Crystals of space group Immm: longitudinal speed of sound, transverse speed of sound, Poisson's ratio and bulk modulus

All 11 crystals of space group Immm in the table were run through UPET 0.3.1 with PET-MAD-S 1.6 to obtain their longitudinal speed of sound, transverse speed of sound, Poisson's ratio and bulk modulus.

```
crystal      longitudinal speed of sound (km/s)  transverse speed of sound (km/s)  Poisson's ratio  bulk modulus (GPa)
Al2CuAg2                                  4.226                             1.838           0.3834               95.71
Li4AgBr2Cl3                               3.934                             2.053           0.3129               33.81
Cd3Se2S                                   4.120                             2.210           0.2980               69.40
Cd5Se4S                                   4.025                             2.161           0.2974               67.36
Ga2InN3                                   6.976                             3.881           0.2760              223.50
Nb2VC3                                    8.062                             4.707           0.2415              253.01
AlGa2N3                                   8.710                             5.120           0.2361              263.34
Ba3Al2Pb2                                 3.152                             1.877           0.2255               29.63
ZrHf4C5                                   6.245                             3.883           0.1849              215.00
Y2Sc3N5                                   8.362                             5.233           0.1782              166.85
ZrHfB4                                    7.312                             4.840           0.1100              191.93
```

At the top of the range sits Y2Sc3N5, with a transverse speed of sound of 5.233 km/s. Al2CuAg2 is at the bottom with 1.838 km/s. Set side by side, transverse speed of sound and longitudinal speed of sound mostly move in the same direction, a higher transverse speed of sound going with a higher longitudinal speed of sound. An exception is Li4AgBr2Cl3 against Al2CuAg2. Its transverse speed of sound is higher (2.053 km/s against 1.838 km/s), yet its longitudinal speed of sound is lower (3.934 km/s against 4.226 km/s).